Comparing point defects in crystals that contain zinc by distance to the site's neighbours, maximum gap near the Fermi level and change in volume per atom

The table below lists the distance to the site's neighbours, maximum gap near the Fermi level and change in volume per atom of 16 point defects in crystals that contain zinc. All values were calculated with PBE in GPAW.

| crystal | crystal structure | defect | mean distance to neighbours (Å) | max. gap near the Fermi level (eV) | change in volume (%) |
|---|---|---|---|---|---|
| ZnS | zinc blende | 12.5% N | 1.993 | 1.7 | −6.351 |
| ZnSiN2 | R3m | 14.3% B | 1.426 | 1.0 | −3.170 |
| ZnTe | zinc blende | 6.25% As | 2.435 | 1.1 | −1.674 |
| ZnCd3S4 | P-43m | Li-doped, cell of 32 atoms | 2.452 | 1.4 | 0.132 |
| Li2Zn2AsP | R3m | Si-doped, +1.2% biaxial strain in the (0001) plane, cell of 24 atoms | 2.528 | 0.6 | 0.144 |
| Mg2Zn3CdS6 | P3m1 | 16.7% P | 2.424 | 1.0 | 0.307 |
| Mg5Zn3O8 | C2/m | Al-doped, cell of 32 atoms | 1.984 | 2.2 | 1.020 |
| ZnCdSeS | R3m | Ga-doped, cell of 28 atoms | 2.554 | 0.7 | 1.576 |
| ZnCdTeSe | R3m | Cl-doped, cell of 28 atoms | 2.788 | 0.6 | 1.699 |
| Zn3CdSe4 | Pmm2 | I-doped, +1.2% biaxial strain in the (100) plane, cell of 32 atoms | 2.889 | 0.8 | 2.128 |
| ZnCd2HgTe4 | I-4 | Bi-doped, cell of 32 atoms | 3.065 | 0.5 | 2.592 |
| MgZnO2 | P3m1 | La-doped, −1% biaxial strain in the (0001) plane, cell of 36 atoms | 2.268 | 1.6 | 2.702 |
| MgZn2CdS4 | R3m | In-doped, cell of 32 atoms | 2.599 | 1.3 | 2.798 |
| Cu2ZnSnS4 | I-4 | Cd-doped, cell of 32 atoms | 2.538 | 0.6 | 3.137 |
| Zn2TeS | R3m | Cl-doped, cell of 28 atoms | 2.785 | 0.4 | 3.226 |
| ZnSe | I-4m2 | 12.5% In, −1% biaxial strain in the (001) plane | 2.670 | 0.7 | 4.125 |

As a general tendency, the maximum gap near the Fermi level and the distance to the site's neighbours move in opposite directions: crystals whose maximum gap near the Fermi level is larger usually have a smaller distance to the site's neighbours. Si-doped Li2Zn2AsP and I-doped Zn3CdSe4 are one counterexample. The maximum gap near the Fermi level of I-doped Zn3CdSe4 (0.8 eV) is larger than that of Si-doped Li2Zn2AsP (0.6 eV), but the distance to the site's neighbours of I-doped Zn3CdSe4 (2.889 Å) is larger than that of Si-doped Li2Zn2AsP (2.528 Å).